# Table of band gap and effective electron mass for crystals of four elements

Calculated values only: band gap and effective electron mass of 11 crystals of four elements, obtained with CP2K at the PBE level. Before these calculations, all structures had been relaxed using PBEsol. Unlike the other columns, the mean atomic mass needs no calculation, only the formula.

| crystal | structure | mean atomic mass (u) | band gap (eV) | electron mass (mₑ) |
|---|---|---|---|---|
| Mg4Cd4Se3S5 | R3m | 59.00 | 1.1 | 0.2 |
| ScTaGe2O6 | P4/mmm | 46.72 | 0.8 | 0.3 |
| LuAl2InO6 | Cm | 43.97 | 3.1 | 0.4 |
| SrSn2PbO6 | I-42m | 62.82 | 1.4 | 0.4 |
| CsLuHf2O6 | Pmm2 | 76.09 | 4.2 | 0.5 |
| MgTeH2O5 | C2/c | 25.99 | 2.7 | 0.5 |
| ScAlCu2O4 | C2/m | 32.88 | 1.9 | 0.7 |
| Sr2MnSnO6 | I4/m | 44.49 | 0.9 | 0.8 |
| Y3BiSe2O4 | Amm2 | 69.76 | 1.8 | 0.9 |
| NaLaHf2O6 | I-42m | 61.49 | 4.1 | 1.1 |
| LaAlFe2O6 | R3 | 37.36 | 0.8 | 2.3 |

- For these entries, mean atomic mass and effective electron mass appear unrelated.
- Averaged over the 3 crystals that contain aluminium, the effective electron mass is 1.1 mₑ, against 0.6 mₑ for the rest.
- Of all entries, LaAlFe2O6 has the largest effective electron mass (2.3 mₑ) and Mg4Cd4Se3S5 the smallest (0.2 mₑ).